Computed ionisation energy, minimum direct gap and surface energy for films with (100) faces

The table below lists the ionisation energy, minimum direct gap and surface energy of 12 films with (100) faces, all calculated with WC in SIESTA 5.4.2.

| crystal | crystal structure | film | ionisation energy (eV) | minimum direct gap (eV) | surface energy (J/m²) |
|---|---|---|---|---|---|
| LiAg2Br3(100) | Cmmm | 8.4 Å | 5.1 | 1.974 | 0.208 |
| K2HBrO(100) | P2_1/m | 6.3 Å | 4.3 | 3.804 | 0.212 |
| KAuS(100) | Cmcm | 9.4 Å | 4.2 | 1.998 | 0.280 |
| LiAgF2(100) | Pmn2_1 | 9.4 Å | 5.9 | 1.577 | 0.394 |
| NaZnSb(100) | P4/nmm | 4.4 Å | 3.2 | 0.631 | 0.487 |
| LaVO4(100) | I4_1/amd | 3.8 Å | 6.7 | 3.562 | 0.539 |
| In3As2N(100) | Imm2 | 8.0 Å | 5.1 | 0.841 | 0.579 |
| GaIn2P3(100) | I-4m2 | 6.1 Å | 5.1 | 0.856 | 0.792 |
| TiO2(100) | rutile | 9.3 Å | 7.6 | 2.359 | 0.877 |
| GeSnO4(100) | Cmmm | 12.9 Å | 7.9 | 0.453 | 1.157 |
| La4Y2O9(100) | C2/m | 13.5 Å | 3.3 | 2.398 | 1.560 |
| Y2Si3N4O3(100) | P-42_1m | 3.8 Å | 4.9 | 2.737 | 1.952 |

In this table, the ionisation energy and the surface energy show no clear relation to each other. Of all the crystals in the table, GeSnO4(100) has the highest ionisation energy at 7.9 eV, while NaZnSb(100) has the lowest ionisation energy at 3.2 eV.